# Elastic constant C11, shear modulus and elastic constant C12 for a set of crystals of space group I-43d

I calculated the elastic constant C11, shear modulus and elastic constant C12 of 10 crystals of space group I-43d with PET-OMat-S in UPET, and the results are in the table below.

```json
[
  {"crystal": "Si3N4", "C11 (GPa)": 392.4, "shear modulus (GPa)": 162, "C12 (GPa)": 180},
  {"crystal": "Hf3P4", "C11 (GPa)": 219.1, "shear modulus (GPa)": 61, "C12 (GPa)": 88},
  {"crystal": "Hf3As4", "C11 (GPa)": 199.1, "shear modulus (GPa)": 50, "C12 (GPa)": 81},
  {"crystal": "Hf3N4", "C11 (GPa)": 165.5, "shear modulus (GPa)": 30, "C12 (GPa)": 136},
  {"crystal": "Zr3N4", "C11 (GPa)": 127.5, "shear modulus (GPa)": 22, "C12 (GPa)": 111},
  {"crystal": "Sn3N4", "C11 (GPa)": 114.3, "shear modulus (GPa)": 43, "C12 (GPa)": 79},
  {"crystal": "Sr4P3", "C11 (GPa)": 79.0, "shear modulus (GPa)": 19, "C12 (GPa)": 18},
  {"crystal": "Sr4Sn3", "C11 (GPa)": 62.5, "shear modulus (GPa)": 13, "C12 (GPa)": 15},
  {"crystal": "Sr4Pb3", "C11 (GPa)": 52.8, "shear modulus (GPa)": 6, "C12 (GPa)": 11},
  {"crystal": "Si3Sb4", "C11 (GPa)": 47.7, "shear modulus (GPa)": 15, "C12 (GPa)": 33}
]
```

- Of all the crystals here, Si3N4 has the highest shear modulus (162 GPa), while Sr4Pb3 has the lowest (6 GPa).
- Crystals with a higher shear modulus mostly have a higher elastic constant C11 as well.
- Compare Sn3N4 and Hf3N4: the shear modulus is higher for Sn3N4 (43 GPa, against 30 GPa), but the elastic constant C11 is lower (114.3 GPa, against 165.5 GPa).
- On average, the shear modulus is 13 GPa for the 3 crystals that contain strontium and 55 GPa for the remaining ones.
- No uniform trend of the shear modulus accompanies the steps down the group in Hf3N4 30 GPa, Hf3P4 61 GPa, Hf3As4 50 GPa.